The table lists longitudinal speed of sound and Poisson's ratio for 10 crystals that contain silicon, calculated with PET-MAD-S 1.6 in UPET 0.3.1. Unlike the other values, the mean atomic mass follows directly from the formula.

\begin{tabular}{lrrrr}
\hline
crystal & structure & mean atomic mass (u) & longitudinal speed of sound (km/s) & Poisson's ratio \\
\hline
HgSiSbAs & I2\_12\_12\_1 & 106.34 & 3.803 & 0.30 \\
SiGe & NiAs type & 50.36 & 5.204 & 0.33 \\
SrSi2 & P4\_332 & 47.93 & 5.255 & 0.32 \\
Si5Ge6Sn & P3m1 & 57.91 & 5.482 & 0.26 \\
PdRuSiGe & P2\_1 & 77.05 & 5.516 & 0.32 \\
TaNb3Si3Ge & Pm & 77.07 & 5.749 & 0.32 \\
Si7GeSn3C3 & Cm & 47.24 & 5.984 & 0.26 \\
Nb4AlSiN2 & P-6m2 & 56.84 & 6.981 & 0.28 \\
NbWMoSi6 & Fmm2 & 60.13 & 7.317 & 0.16 \\
Si8GeC3 & Cm & 27.78 & 7.666 & 0.25 \\
\hline
\end{tabular}

Across the table, longitudinal speeds of sound and Poisson's ratios mostly move in opposite directions. Not every pair follows the rule. The longitudinal speed of sound of SrSi2 is higher than that of HgSiSbAs, 5.255 km/s against 3.803 km/s, yet its Poisson's ratio, 0.32, is higher than that of HgSiSbAs, 0.30. A further exception involves TaNb3Si3Ge and Si5Ge6Sn. Of the two, TaNb3Si3Ge has the higher longitudinal speed of sound (5.749 km/s versus 5.482 km/s) and yet the higher Poisson's ratio (0.32 versus 0.26). The longitudinal speed of sound ranges from 3.803 km/s for HgSiSbAs to 7.666 km/s for Si8GeC3. Of the crystals listed, 3 contain niobium. Their mean longitudinal speed of sound is 6.682 km/s, that of the others 5.559 km/s.